For 9 crystals of three elements, the formation energy and band gap on the k-point mesh given below were calculated with PBE+U using VASP. Gaps under 0.1 eV are given as zero. The mean atomic mass was obtained from the chemical formula rather than from the calculations.

| crystal | structure | mean atomic mass (u) | formation energy (eV/atom) | gap on the k-point mesh (eV) |
|---|---|---|---|---|
| Eu2Al3Hg6 | R-3c | 144.40 | -0.264 | 0.00 |
| Gd5In4Co2 | Pbam | 123.95 | -0.396 | 0.00 |
| Gd3Mn2Ge3 | Cmcm | 99.94 | -0.582 | 0.00 |
| EuEr2S4 | Pnma | 87.82 | -2.411 | 1.29 |
| GdCo10Mo2 | Immm | 72.19 | -0.021 | 0.00 |
| Cr2Pb3O7 | Cmc2_1 | 69.80 | -1.765 | 0.59 |
| Cs3VF8 | P6_3mc | 50.14 | -2.964 | 1.27 |
| Cr7SbO12 | Cm | 33.89 | -2.109 | 0.81 |
| Li4MnF8 | P2 | 18.05 | -2.942 | 2.58 |

Although the formation energy of Cs3VF8 (-2.964 eV/atom) is close to that of Li4MnF8 (-2.942 eV/atom), their band gaps on the k-point mesh differ clearly: 1.27 eV against 2.58 eV. The formation energy and the band gap on the k-point mesh tend to move in opposite directions: a higher formation energy usually means a smaller band gap on the k-point mesh. The tendency does not hold for EuEr2S4 and Cs3VF8. Although EuEr2S4 has the higher formation energy, -2.411 eV/atom compared with -2.964 eV/atom, its band gap on the k-point mesh of 1.29 eV is larger than the 1.27 eV of Cs3VF8. Averaged over the 3 crystals that contain gadolinium, the band gap on the k-point mesh is 0.00 eV. For the remaining crystals the mean is 1.09 eV.